For 9 crystals of four elements, we calculated the band gap, effective electron mass and effective hole mass with PBEsol, using the unnamed code. The results are collected in the following table.

```json
[
  {"crystal": "Al3Ga4InAs8", "structure": "Pm", "band gap (eV)": 0.6, "electron mass (mₑ)": 0.05, "hole mass (mₑ)": 0.12},
  {"crystal": "Mg2CdHg2Te5", "structure": "C222_1", "band gap (eV)": 0.6, "electron mass (mₑ)": 0.06, "hole mass (mₑ)": 0.16},
  {"crystal": "MgZn3Cd2O6", "structure": "P31m", "band gap (eV)": 0.6, "electron mass (mₑ)": 0.13, "hole mass (mₑ)": 0.40},
  {"crystal": "SiGe4SnN8", "structure": "R3m", "band gap (eV)": 1.5, "electron mass (mₑ)": 0.42, "hole mass (mₑ)": 0.71},
  {"crystal": "CaGe2Sn3O6", "structure": "Cm", "band gap (eV)": 1.1, "electron mass (mₑ)": 0.42, "hole mass (mₑ)": 1.60},
  {"crystal": "Ga3InB2P6", "structure": "C2", "band gap (eV)": 0.9, "electron mass (mₑ)": 0.48, "hole mass (mₑ)": 0.30},
  {"crystal": "Sr2CaMgF8", "structure": "I4/mmm", "band gap (eV)": 6.3, "electron mass (mₑ)": 0.56, "hole mass (mₑ)": 2.21},
  {"crystal": "LaYAl2O6", "structure": "I-42m", "band gap (eV)": 3.6, "electron mass (mₑ)": 0.64, "hole mass (mₑ)": 1.07},
  {"crystal": "LaIn2BiO6", "structure": "R32", "band gap (eV)": 2.0, "electron mass (mₑ)": 0.64, "hole mass (mₑ)": 1.89}
]
```

Crystals with a larger effective electron mass mostly have a larger band gap as well. This does not hold for Ga3InB2P6 and SiGe4SnN8. The effective electron mass of Ga3InB2P6 is larger (0.48 mₑ against 0.42 mₑ), but its band gap of 0.9 eV is smaller than the 1.5 eV of SiGe4SnN8.